**Data set: net spin moments per atom of crystals that contain oxygen**

We calculate the net spin moments per atom of 15 crystals that contain oxygen with RPBE+U, running VASP, and collect the results in this table. All structures use geometries that PBE relaxed beforehand. The mean atomic mass column needs only the formula of each crystal, not a calculation.

| crystal | net moment per atom (μB) | mean atomic mass (u) |
|---|---|---|
| TiIn3O6 (R3) | 0.05 | 49 |
| Nb2WMoO8 (C2/m) | 0.13 | 49 |
| NiH2SeO5 (C2/c) | 0.22 | 24 |
| Na2TiNiO4 (P2/m) | 0.25 | 27 |
| CoH2SeO5 (C2/c) | 0.33 | 24 |
| CoRh2O4 (spinel) | 0.43 | 47 |
| FeH2SeO5 (C2/c) | 0.44 | 24 |
| YCrO3 (Pnma) | 0.60 | 38 |
| LuCrO3 (Pnma) | 0.60 | 55 |
| GdLuO3 (Pnma) | 1.40 | 76 |
| GdScO3 (Pnma) | 1.40 | 50 |
| Gd2LuScO6 (P2_1/c) | 1.40 | 63 |
| GdScO3 (P3m1) | 1.40 | 50 |
| LaGd3O6 (P3m1) | 2.10 | 71 |
| Gd2O3 (P-3m1) | 2.80 | 72 |

Gd2O3 has the largest net spin moment per atom in the table, at 2.80 μB, and TiIn3O6 has the smallest, at 0.05 μB. A larger net spin moment per atom generally goes with a higher mean atomic mass in this table. The tendency does not hold for FeH2SeO5 and TiIn3O6. Although FeH2SeO5 has a larger net spin moment per atom (0.44 μB, against 0.05 μB for TiIn3O6), its mean atomic mass of 24 u is lower than the 49 u of TiIn3O6. For the 6 crystals that contain gadolinium, the net spin moment per atom averages 1.75 μB, compared with 0.34 μB for the rest.